For 9 point defects in crystals that contain copper, we calculated maximum shift of a host atom and density of states near the Fermi level with LDA as implemented in the unnamed plane-wave code, and the results are collected below.

| crystal | crystal structure | defect | max. shift of a host atom (Å) | DOS within 0.4 eV of the Fermi level (states/eV per atom) |
|---|---|---|---|---|
| Cu2AgSn | P2_1/m | Ag vacancy, cell of 31 atoms | 0.209 | 0.3 |
| CuGeAs | half-Heusler | Cu vacancy, cell of 23 atoms | 0.201 | 0.3 |
| Cu3Au4PdSn4 | C2/m | Sn-on-Cu antisite (site 1 of 3), cell of 36 atoms | 0.225 | 0.3 |
| Cu3Au3Sn2 | Amm2 | Sn vacancy (site 2 of 2), cell of 31 atoms | 1.116 | 0.3 |
| Cu4Pt | R-3m | Pt vacancy, cell of 34 atoms | 0.051 | 0.4 |
| Cu3Ag3Sn2 | Pmm2 | Ag vacancy (site 2 of 2), −0.75% biaxial strain in the (100) plane, cell of 31 atoms | 0.282 | 0.3 |
| Cu3AuSn4 | C2 | Cu vacancy (site 2 of 3), cell of 31 atoms | 0.158 | 0.3 |
| Cr2CuSe4 | spinel | N interstitial, cell of 29 atoms | 0.740 | 0.4 |
| Mg6CuSb | Amm2 | Cu-on-Sb antisite, cell of 32 atoms | 0.325 | 0.4 |

At one end of the maximum shift of a host atom range we find the Sn vacancy in Cu3Au3Sn2 with 1.116 Å, and at the other end the Pt vacancy in Cu4Pt with 0.051 Å. The maximum shift of a host atom and the density of states near the Fermi level appear to vary independently across this table.